**Calculated change in volume per atom, maximum gap near the Fermi level and distance to the site's neighbours for point defects in crystals that contain gallium**

The table below lists the change in volume per atom, maximum gap near the Fermi level and distance to the site's neighbours of 9 point defects in crystals that contain gallium, all calculated with PBEsol in VASP 6.6.1.

| crystal | crystal structure | defect | change in volume (%) | max. gap near the Fermi level (eV) | mean distance to neighbours (Å) |
|---|---|---|---|---|---|
| Ga2InP3 | Cm | 12.5% Zn | −0.514 | 1.1 | 2.3529 |
| Al4Ga4SbAs7 | Pm | Zn-doped, cell of 32 atoms | −0.429 | 0.4 | 2.4360 |
| Ga3AlN4 | P-43m | Si-doped, cell of 32 atoms | −0.086 | 2.3 | 1.7844 |
| Al2GaInN4 | Pm | Mg-doped, cell of 32 atoms | 0.692 | 1.8 | 2.0423 |
| GaAl3N4 | P3m1 | O-doped, +3% biaxial strain in the (0001) plane, cell of 32 atoms | 0.972 | 2.6 | 2.0185 |
| AlGa2N3 | Cm | 16.7% Mg | 1.113 | 2.5 | 2.0440 |
| AlGaAsP | Pmm2 | 12.5% Se | 1.138 | 1.1 | 2.5455 |
| Ga5InAs3P3 | Pm | S-doped, cell of 24 atoms | 1.489 | 0.3 | 2.5116 |
| AlGa2In2N5 | Imm2 | 20% C | 2.466 | 0.5 | 2.0775 |

As a rule, though not in every case, the crystals with a larger distance to the site's neighbours are those with a smaller maximum gap near the Fermi level. AlGaAsP with 12.5% Se and Zn-doped Al4Ga4SbAs7 go against this tendency: with a distance to the site's neighbours of 2.5455 Å, AlGaAsP with 12.5% Se exceeds Zn-doped Al4Ga4SbAs7 (2.4360 Å) in this respect, yet its maximum gap near the Fermi level, 1.1 eV, is larger than that of Zn-doped Al4Ga4SbAs7, 0.4 eV. The mean distance to the site's neighbours is 1.9933 Å among the 5 crystals that contain nitrogen and 2.4615 Å among those that do not.